The values in the table were obtained from HSE06 calculations in the unnamed code and cover the formation energy and effective hole mass of 17 crystals that contain gallium.

| crystal | formation energy (eV/atom) | hole mass (mₑ) |
|---|---|---|
| YGaO3 (R-3c) | -2.7849 | 1.3 |
| LuGaO3 (R-3c) | -2.7164 | 1.1 |
| Ca2GaAgSe4 (I-42m) | -1.2267 | 2.1 |
| CaMgGaAgSe4 (I-4) | -1.1129 | 1.9 |
| K2GaInS4 (I-4) | -1.0884 | 0.9 |
| MgGaInS4 (R3m) | -0.8728 | 1.2 |
| MgGaInSe4 (R3m) | -0.7865 | 0.5 |
| LiGa3As2Se2 (P-4m2) | -0.7428 | 0.3 |
| Al2Ga4As3P3 (P3m1) | -0.5300 | 0.3 |
| GaInCdTe4 (I-4) | -0.5046 | 0.3 |
| Al2GaSbAs2 (P3m1) | -0.4307 | 0.2 |
| Ga3In2P5 (R3m) | -0.4091 | 0.3 |
| Al3GaAs2P2 (P-1) | -0.3619 | 0.2 |
| Ga4GeSb2Se (I-42m) | -0.2751 | 0.1 |
| AlGaIn2Sb4 (R3m) | -0.2290 | 0.1 |
| Ga3In2N5 (R3m) | -0.2173 | 0.4 |
| Ga4C3 (R-3m) | 0.4669 | 0.4 |

The highest formation energy in the table was found for Ga4C3 (0.4669 eV/atom), the lowest formation energy for YGaO3 (-2.7849 eV/atom). A larger effective hole mass tended to go with a lower formation energy in this set. Ga4C3 did not follow this tendency. Its effective hole mass was larger than that of Al2GaSbAs2 (0.4 mₑ against 0.2 mₑ), yet its formation energy was higher, at 0.4669 eV/atom against -0.4307 eV/atom.